**Calculated band gaps of crystals that contain magnesium**

Calculations with HSE06@PBE in GPAW 26.7.0 were carried out for 11 crystals that contain magnesium. The table gives the resulting band gaps. The crystal structures used in these calculations had previously been relaxed with PBE. The column for mean atomic mass is computed from the formula of each crystal and is independent of the method used.

```
crystal,mean atomic mass (u),band gap (eV)
Mg3ZnTe4 (P6_3mc),81.09,2.62
Mg2Zn3Hg3S8 (P3m1),68.94,1.28
CaMgPI (R3m),55.56,2.73
MgHgF4 (Cmmm),50.15,4.08
MgGeO2 (Pm),32.23,2.20
K2MgZrO4 (F-43m),32.22,3.42
SrMgF4 (Cmc2_1),31.32,8.83
MgZnO2 (P4/nmm),30.42,3.62
Mg3ZnO4 (P3m1),25.29,3.83
MgF2 (rutile),20.77,9.11
Mg3SiO5 (R3m),20.11,4.12
```

In general, the band gap is smaller where the mean atomic mass is higher, with some exceptions. The tendency does not hold for CaMgPI and MgGeO2: with 55.56 u the mean atomic mass of CaMgPI is higher than the 32.23 u of MgGeO2, while the band gap of CaMgPI, 2.73 eV, is larger than that of MgGeO2, 2.20 eV. The largest band gap in the table belongs to MgF2 (9.11 eV), the smallest to Mg2Zn3Hg3S8 (1.28 eV).

Calculations of this kind do not establish whether all of these crystals can be synthesised, and some of them exist only on paper.